Density and mean nearest-neighbour distance for a set of crystals of space group P6_3/mmc

The table below lists the calculated density and mean nearest-neighbour distance of 11 crystals of space group P6_3/mmc, obtained with revPBE in SIESTA 5.4.2. The mean atomic mass is not a calculated result: it follows directly from the formula.

```
crystal  mean atomic mass (u)  density (g/cm³)  mean nearest-neighbour distance (Å)
InAu2                     170             13.8                               2.8691
InAg2                     110              8.8                               2.8809
K3Bi                       82              2.8                               3.6673
InCu2                      81              8.3                               2.6564
NiAs                       67              6.3                               2.3501
K3Sb                       60              2.2                               3.6053
MoN                        55              9.0                               2.1728
ZrN                        53              6.1                               2.1927
YAlO3                      33              4.5                               1.9584
Ti3AlC2                    32              4.2                               2.2463
ScN                        29              3.6                               2.1647
```

The mean nearest-neighbour distance ranges from 1.9584 Å for YAlO3 up to 3.6673 Å for K3Bi. If the rows are compared pairwise, the one with the larger mean nearest-neighbour distance usually also has the higher mean atomic mass.

Against the tendency, K3Bi combines a larger mean nearest-neighbour distance than InAu2 (3.6673 Å against 2.8691 Å) with a mean atomic mass that is lower (82 u against 170 u). Another exception appears with K3Sb and InCu2: K3Sb has the larger mean nearest-neighbour distance (3.6053 Å against 2.6564 Å), yet its mean atomic mass is lower than that of InCu2 (60 u against 81 u).